The table lists mean nearest-neighbour distance, minimum direct gap, electron affinity and ionisation energy for 11 sheets that contain sulfur. All values are calculated with PBE+D3(BJ) in GPAW.

| crystal | form | mean nearest-neighbour distance (Å) | minimum direct gap (eV) | electron affinity (eV) | ionisation energy (eV) |
|---|---|---|---|---|---|
| Ga3InSe2S2 | single layer | 2.4209 | 2.055 | 3.98 | 6.0 |
| SnS2 | turned 180°, S over a deeper S | 2.5802 | 1.688 | 5.25 | 6.7 |
| TaReS4 | single layer | 2.4041 | 1.556 | 4.36 | 5.7 |
| PtS2 | parallel, S over Pt | 2.3915 | 1.431 | 4.72 | 5.9 |
| ZrSn2S6 | 2 layers | 2.5642 | 1.282 | 5.67 | 6.6 |
| HfSn3S8 | 2 layers | 2.5658 | 1.272 | 5.76 | 6.6 |
| GaInSeS | turned 180°, Se over a hollow | 2.5133 | 1.221 | 4.67 | 5.8 |
| TiS2 | 2 layers | 2.4132 | 0.895 | 6.12 | 6.5 |
| Hf2SeS3 | 2 layers | 2.5613 | 0.815 | 5.19 | 6.0 |
| ZrHfSeS3 | 2 layers | 2.5645 | 0.752 | 5.25 | 6.0 |
| TiS3 | 2 layers | 2.2551 | 0.278 | 5.12 | 5.4 |

Ionisation energy and mean nearest-neighbour distance tend to rise together in this table. TiS2 and GaInSeS go against this. TiS2 has the higher ionisation energy (6.5 eV against 5.8 eV) but a smaller mean nearest-neighbour distance (2.4132 Å against 2.5133 Å). SnS2 tops the table in mean nearest-neighbour distance with 2.5802 Å, and TiS3 comes last with 2.2551 Å.